### Values of maximum gap near the Fermi level, change in volume per atom and substitution energy in point defects in crystals that contain silver

The table lists the maximum gap near the Fermi level, change in volume per atom and substitution energy of 9 point defects in crystals that contain silver, calculated with HSE06 in the unnamed plane-wave code.

| crystal | crystal structure | defect | max. gap near the Fermi level (eV) | change in volume (%) | substitution energy (eV) |
|---|---|---|---|---|---|
| In4CuAg3Te8 | P-4 | As-doped, cell of 32 atoms | 0.81 | -1.6 | 1.39 |
| Ag2HgGeTe3S | Cm | As-doped, cell of 32 atoms | 0.23 | -0.5 | 1.28 |
| AgSbS | Pnma | P-doped, cell of 24 atoms | 0.34 | -0.5 | 1.41 |
| AlAgO2 | P6_3/mmc | Co-doped, cell of 32 atoms | 2.79 | -0.2 | 4.26 |
| In3AgP2Se2 | P-4m2 | Tl-doped, cell of 32 atoms | 0.84 | 0.4 | 0.99 |
| InAg2BSe4 | I-4 | Tl-doped, cell of 32 atoms | 1.30 | 0.5 | 1.07 |
| ScV2AgO7 | C2 | Nb-doped, cell of 33 atoms | 3.60 | 1.6 | -0.65 |
| GaInCuAgSe4 | I-4 | Zn-doped, cell of 32 atoms | 0.88 | 1.7 | 0.46 |
| Ag3AsS4 | Pmn2_1 | Br-doped, cell of 32 atoms | 0.73 | 1.9 | 0.11 |

The largest change in volume per atom belongs to Br-doped Ag3AsS4 and the smallest change in volume per atom to As-doped In4CuAg3Te8. Crystals with a higher substitution energy tend to have a smaller change in volume per atom. Co-doped AlAgO2 has a higher substitution energy than As-doped In4CuAg3Te8, 4.26 eV against 1.39 eV, but a larger change in volume per atom, -0.2 % against -1.6 %. This runs against the trend. All defects are neutral. Energies refer to exchange of atoms with the pure elements.